Density of states near the Fermi level and work function in films that contain gold

Here we look at 14 films that contain gold. The table shows their density of states near the Fermi level and work function. We calculated these values with PBE, using VASP.

```
crystal	crystal structure	film	DOS within 0.2 eV of the Fermi level (states/eV per atom)	work function (eV)
AuPd(100)	P4/nmm	4.3 Å	1.081	4.953
Ta2Au(001)	–	10 Å, Au at the surface	0.939	4.962
FeAu4(311)	–	12 Å, Fe at the surface	0.788	4.354
AuPdSn2(11-20)	–	8 Å, Sn at the surface	0.642	4.407
LuAu(110)	CsCl type	20.0 Å	0.574	3.600
Ca4AgAuSi2(010)	–	8 Å, Au at the surface	0.500	2.894
Au2Pd(001)	I4/mmm	11.8 Å	0.442	5.169
InAgAu3(11-20)	P3m1	6.9 Å	0.410	4.589
Au3Pd(100)	C2/m	9.4 Å	0.400	5.200
Au3Sn8Sb4(001)	–	10 Å, Sb at the surface	0.367	4.217
CuAu(11-20)	WC type	8.6 Å	0.342	4.801
ZnAu(110)	CsCl type	13.5 Å	0.312	4.855
Cu5Au(001)	–	13 Å, Cu at the surface	0.306	4.736
AgAu(101)	P4/mmm	12.0 Å	0.291	4.767
```

Let us start with the work function. Au3Pd(100) has the largest work function in the table, at 5.200 eV. Ca4AgAuSi2(010) has the smallest, at 2.894 eV. The density of states near the Fermi level does not rise or fall in any clear way with the work function. For these crystals, the two seem unrelated. Let us compare averages. The 3 crystals that contain silver have a mean work function of 4.083 eV. The rest have a mean work function of 4.659 eV.